Computed entropy at 298 K, Grüneisen parameter and formation energy for crystals of the CsCl type

Calculated values of entropy at 298 K, Grüneisen parameter and formation energy are given below for 15 crystals of the CsCl type. All calculations were performed with PBEsol in VASP 6.6.1.

```
crystal,entropy at 298 K (J/(K·mol of atoms)),Grüneisen parameter at 300 K,formation energy (eV/atom)
RbI,58.84,2.24,-1.6216
CsBr,57.10,2.22,-1.8964
RbBr,53.89,2.21,-1.8310
LuHg,53.11,1.79,-0.5392
SrCd,51.22,1.39,-0.3201
CaTl,48.05,1.56,-0.5051
YIr,39.59,1.70,-0.7773
HfOs,35.20,1.71,-0.7031
NbV,33.52,1.65,0.0522
MgSc,32.06,1.26,-0.0321
GaCo,29.09,2.09,-0.3431
NbMo,28.93,1.60,-0.1284
TiOs,27.48,1.72,-0.7206
TiRu,26.07,1.68,-0.7529
AlCo,21.14,1.67,-0.6306
```

Where the Grüneisen parameter is larger, the formation energy is usually lower. Not all crystals follow this pattern. For GaCo, the Grüneisen parameter is 2.09 and thus larger than the 1.68 of TiRu, while the formation energy of GaCo (-0.3431 eV/atom) is higher than that of TiRu (-0.7529 eV/atom). Another exception is found for LuHg and YIr. Although LuHg has the larger Grüneisen parameter (1.79 against 1.70), its formation energy of -0.5392 eV/atom is higher than that of YIr (-0.7773 eV/atom).